Computed minimum direct gap and volume per atom of selected crystals of three elements

Listed here are 14 crystals of three elements with their minimum direct gap and volume per atom. The values were calculated with PBEsol, using Quantum ESPRESSO 7.5. Unlike the other columns, the mean atomic mass comes from the formula rather than from the calculations.

| crystal | structure | minimum direct gap (eV) | volume per atom (Å³) | mean atomic mass (u) |
|---|---|---|---|---|
| Hg2IBr | I4mm | 2.206 | 32.108 | 152.00 |
| CsLiO | Cmcm | 1.665 | 25.059 | 51.95 |
| Mg3CdS4 | P-43m | 2.605 | 23.058 | 39.20 |
| Mg2RuH6 | Fm-3m | 2.977 | 7.902 | 17.30 |
| Al6Sb5P | Pmm2 | 0.619 | 27.448 | 66.81 |
| Y2ZrO5 | C2/c | 4.396 | 14.045 | 43.63 |
| LiInSe2 | Pna2_1 | 1.646 | 25.859 | 69.93 |
| Na3Cl2F | I4/mmm | 4.860 | 19.304 | 26.48 |
| Cs2PtCl4 | P4/mmm | 2.093 | 35.540 | 86.10 |
| Na3In2F5 | I4/mmm | 1.884 | 15.168 | 39.36 |
| Al7GaP8 | R3m | 2.116 | 20.399 | 31.65 |
| Ba2NF | R-3m | 0.921 | 22.503 | 76.92 |
| K3BrO | Pm-3m | 0.930 | 27.283 | 42.64 |
| Hf2CO6 | C2 | 4.219 | 13.207 | 51.66 |

Crystals with a higher mean atomic mass tend to have a larger volume per atom as well, although the relation is not strict. The tendency does not hold for Ba2NF and K3BrO. With a mean atomic mass of 76.92 u, Ba2NF exceeds K3BrO (42.64 u), while its volume per atom of 22.503 Å³ is smaller than the 27.283 Å³ of K3BrO. A further exception is found in Hf2CO6 and Mg3CdS4. Although the mean atomic mass of Hf2CO6 is higher, at 51.66 u compared with 39.20 u, its volume per atom (13.207 Å³) is smaller than that of Mg3CdS4 (23.058 Å³). Of the crystals listed, Cs2PtCl4 has the largest volume per atom, at 35.540 Å³, and Mg2RuH6 the smallest, at 7.902 Å³.